# Electronic permittivities of crystals that contain oxygen

Below are electronic permittivities of 7 crystals that contain oxygen, calculated with PBEsol using Quantum ESPRESSO 7.5. The calculations start from structures already relaxed with LDA. Mean atomic masses come straight from the formulas, not from the calculations.

| crystal | electronic relative permittivity | mean atomic mass (u) |
|---|---|---|
| MgO (zinc blende) | 3.1 | 20 |
| MgZnO2 (P3m1) | 3.8 | 30 |
| MgZnO2 (P4/mmm) | 4.2 | 30 |
| BaSnO3 (cubic perovskite) | 4.9 | 61 |
| BaZrO3 (cubic perovskite) | 4.9 | 55 |
| AlAgO2 (R-3m) | 5.6 | 42 |
| K2TaNbO6 (Fm-3m) | 5.9 | 45 |

Crystals with a higher mean atomic mass mostly have a higher electronic permittivity as well. The trend does not hold for BaSnO3 and K2TaNbO6. Although the mean atomic mass of BaSnO3 is higher (61 u versus 45 u), its electronic permittivity is lower (4.9 versus 5.9). At the top of the range in electronic permittivity stands K2TaNbO6 with 5.9. At the bottom stands MgO with 3.1. A mean electronic permittivity of 3.7 holds for the 3 crystals that contain magnesium, against 5.3 for the rest.